The table lists the band gap, density and volume per atom of 10 crystals that contain iodine, calculated with r2SCAN+D3(BJ) in VASP 6.6.1. The mean atomic mass follows directly from each formula.

| crystal | structure | band gap (eV) | density (g/cm³) | volume per atom (Å³) | mean atomic mass (u) |
|---|---|---|---|---|---|
| HgI | CsCl type | 0.0 | 8.971 | 30.31 | 163.75 |
| HgI | wurtzite | 0.0 | 7.079 | 38.41 | 163.75 |
| PbI2 | CdI2 type | 2.6 | 5.943 | 42.94 | 153.67 |
| BaI2 | P-62m | 3.4 | 5.187 | 41.74 | 130.38 |
| CuI | P3m1 | 2.1 | 6.061 | 26.09 | 95.22 |
| CuI | rock salt | 0.0 | 6.974 | 22.67 | 95.22 |
| CuI | zinc blende | 1.7 | 5.925 | 26.69 | 95.22 |
| CsNaICl | P4/mmm | 4.0 | 3.034 | 43.54 | 79.56 |
| YCI | C2/m | 0.0 | 5.139 | 24.54 | 75.94 |
| BeIBr | Ima2 | 5.0 | 3.853 | 31.01 | 71.94 |

A larger band gap tends to go with a lower density. Against this tendency, CuI (P3m1) has a larger band gap than YCI (2.1 eV against 0.0 eV) and yet a higher density (6.061 g/cm³ against 5.139 g/cm³).